## Computed substitution energy, distance to the site's neighbours and change in volume per atom of point defects in crystals that contain antimony

We calculated the substitution energy, distance to the site's neighbours and change in volume per atom of 10 point defects in crystals that contain antimony with PBEsol, using the unnamed code, and collected the results in the table below.

| crystal | crystal structure | defect | substitution energy (eV) | mean distance to neighbours (Å) | change in volume (%) |
|---|---|---|---|---|---|
| Sr2Ca2BiSbO | I4mm | P-doped, cell of 35 atoms | −0.288 | 3.2244 | −1.92 |
| Cd2Sn2Sb3P | C2 | In-doped, cell of 32 atoms | 0.105 | 2.7446 | −0.43 |
| Cu3SbSe4 | I-42m | Sn-doped, cell of 32 atoms | −0.896 | 2.5899 | −0.39 |
| Ca3Ag3SbAs2 | P-62m | Au-doped, cell of 54 atoms | −0.150 | 3.1354 | −0.09 |
| In4SbAs2P | P3m1 | Ge-doped, cell of 32 atoms | 0.761 | 2.5964 | 0.41 |
| Ga4SnSb2Se | I-42m | Bi-doped, cell of 40 atoms | 0.400 | 2.7073 | 0.55 |
| K2TaSbO6 | Fm-3m | N-doped, cell of 40 atoms | 5.093 | 1.9971 | 0.62 |
| CuSbS2 | Pnma | Cr-doped, cell of 32 atoms | 0.842 | 2.3397 | 0.67 |
| Ga4SbAs2N | Pmm2 | Cd-doped, cell of 32 atoms | −0.066 | 2.3952 | 0.89 |
| CoSbS | Pmn2_1 | Ga-doped, cell of 24 atoms | 1.446 | 2.5584 | 3.85 |

The extremes of the change in volume per atom were 3.85 % for Ga-doped CoSbS and −1.92 % for P-doped Sr2Ca2BiSbO. The data showed a general tendency for the distance to the site's neighbours to be smaller where the change in volume per atom was larger. Against this tendency, the change in volume per atom of Ga-doped CoSbS (3.85 %) exceeded that of N-doped K2TaSbO6 (0.62 %), while the distance to the site's neighbours of Ga-doped CoSbS, at 2.5584 Å, was larger than that of N-doped K2TaSbO6, at 1.9971 Å. Defect energies were computed for neutral defects, taking the pure elements as the reservoir for exchanged atoms.